Data on crystals that contain sulfur: effective hole masses

This table collects calculated effective hole masses for 8 crystals that contain sulfur, obtained with r2SCAN+rVV10 as implemented in VASP. Before these calculations, all structures had been relaxed with rev-vdW-DF2. Mean atomic masses were obtained from the formulas, not from the calculations.

```
crystal      structure  hole mass (mₑ)  mean atomic mass (u)
PdPtSe3S          P2_1             0.6                  95.1
ScGe2SbS5         P3m1             0.9                  52.5
Pb2SeS            Amm2             0.2                 131.4
Ge3SnTeSeS2         Pm             0.9                  75.9
GeS               Cmcm             0.1                  52.3
SnS               Cmcm             0.1                  75.4
SnS               Cmce             0.2                  75.4
Pb2SO            P-4m2             0.7                 115.6
```

The effective hole mass and the mean atomic mass show no clear relation in this table.